Data set on crystals that contain selenium: maximum zone-centre phonon frequency without LO shift, effective electron mass, effective hole mass and mean nearest-neighbour distance

This section reports the maximum zone-centre phonon frequency without LO shift, effective electron mass, effective hole mass and mean nearest-neighbour distance of 11 crystals that contain selenium. The values were calculated with CP2K 2026.2, using rev-vdW-DF2.

```
crystal,structure,"max. phonon at Γ, no LO shift (cm⁻¹)",electron mass (mₑ),hole mass (mₑ),mean nearest-neighbour distance (Å)
Cd2SeS,P-4m2,241.49,0.07,0.188,2.601
Pb2SeS,Amm2,199.27,0.15,0.238,2.806
GeSb2Te3Se,R3m,171.68,0.12,0.300,2.983
CaSe,rock salt,183.46,0.38,0.382,2.959
Ba3Te2Se,P-6m2,141.46,0.49,0.391,3.446
Sr2Bi2Se5,P-3m1,189.30,0.18,0.399,3.022
SrSe,rock salt,134.31,0.37,0.401,3.140
Ca3Te2Se,P-6m2,258.03,0.45,0.410,3.102
Ba2Bi2Se5,P-3m1,167.83,0.21,0.510,3.110
HfPtSe2S2,P2/m,318.80,0.42,0.525,2.501
WSe2,P6_3/mmc,300.38,0.51,0.869,2.553
```

The maximum zone-centre phonon frequencies without LO shift range from 134.31 cm⁻¹ for SrSe to 318.80 cm⁻¹ for HfPtSe2S2. The maximum zone-centre phonon frequencies without LO shift roughly run against the mean nearest-neighbour distances, with the lower maximum zone-centre phonon frequencies without LO shift found mostly among the crystals of larger mean nearest-neighbour distance. Compare Ca3Te2Se and CaSe: the mean nearest-neighbour distance is larger for Ca3Te2Se (3.102 Å against 2.959 Å), whereas the maximum zone-centre phonon frequency without LO shift of Ca3Te2Se is higher (258.03 cm⁻¹ against 183.46 cm⁻¹). This does not follow the tendency. The mean nearest-neighbour distance hardly distinguishes Ca3Te2Se from Ba2Bi2Se5, at 3.102 Å and 3.110 Å, whereas their maximum zone-centre phonon frequencies without LO shift differ markedly, 258.03 cm⁻¹ against 167.83 cm⁻¹.